Mean nearest-neighbour distance, density, transverse speed of sound and Young's modulus of elemental crystals, as calculated

Let's start with the table. It holds the mean nearest-neighbour distance, density, transverse speed of sound and Young's modulus of 7 elemental crystals, all computed with PBEsol in ABINIT 10.8.3.

| crystal | structure | mean nearest-neighbour distance (Å) | density (g/cm³) | transverse speed of sound (km/s) | Young's modulus (GPa) |
|---|---|---|---|---|---|
| Ta | bcc | 2.843 | 16.977 | 2.024 | 189.7 |
| Mo | bcc | 2.712 | 10.373 | 3.530 | 330.1 |
| Te | P3_221 | 2.926 | 6.640 | 1.938 | 61.7 |
| Se | P3_221 | 2.443 | 5.474 | 1.915 | 49.0 |
| Se | P3_121 | 2.442 | 5.470 | 1.915 | 49.0 |
| Al | hcp | 2.823 | 2.753 | 2.891 | 63.0 |
| Si | diamond | 2.352 | 2.329 | 5.157 | 152.1 |

In general, a higher Young's modulus comes with a higher transverse speed of sound in this table, with some exceptions. Ta and Al go against the trend. Ta has the higher Young's modulus of the two (189.7 GPa versus 63.0 GPa), but its transverse speed of sound of 2.024 km/s is lower than the 2.891 km/s we get for Al.